### Calculated formation energy, maximum atomic spin moment and volume per atom of crystals that contain vanadium

For 12 crystals that contain vanadium, the formation energy, maximum atomic spin moment and volume per atom were calculated with PBE+U. The calculations were performed with VASP, and the results are collected in the table.

```
crystal	structure	formation energy (eV/atom)	max. spin moment of an atom (μB)	volume per atom (Å³)
VNiAg2F7	Imma	-2.270	1.89	14.00
V2MnCu3O6	C2/m	-1.744	4.13	12.00
NaVNiF6	P4_2nm	-2.900	1.88	12.58
Gd2V2Cr2P5	Ibam	-0.675	6.91	15.36
V3FeO4F4	Ama2	-2.653	4.30	11.59
CaVGeO5	C2/c	-2.680	1.02	12.35
MgVCrO5	C2/c	-2.319	2.00	11.37
BaVP2O8	C2/c	-2.946	1.03	14.16
V2MnCuO6	R3	-2.056	4.55	10.95
VCoAg2F7	Imma	-2.271	2.79	14.20
Ba4TaVO8	C2/m	-3.136	1.76	16.19
BaVFeO4	Cm	-2.397	4.13	16.44
```

The maximum atomic spin moments and formation energies in the table are broadly correlated: crystals with a larger maximum atomic spin moment mostly show a higher formation energy. Counter to this tendency, the formation energy of V3FeO4F4 (−2.653 eV/atom) is lower than that of VNiAg2F7 (−2.270 eV/atom), even though the maximum atomic spin moment of V3FeO4F4 is larger (4.30 μB vs 1.89 μB). The formation energy is highest for Gd2V2Cr2P5 (−0.675 eV/atom) and lowest for Ba4TaVO8 (−3.136 eV/atom).

The calculations do not establish that each of these crystals can be made, and several are known only as hypothetical structures.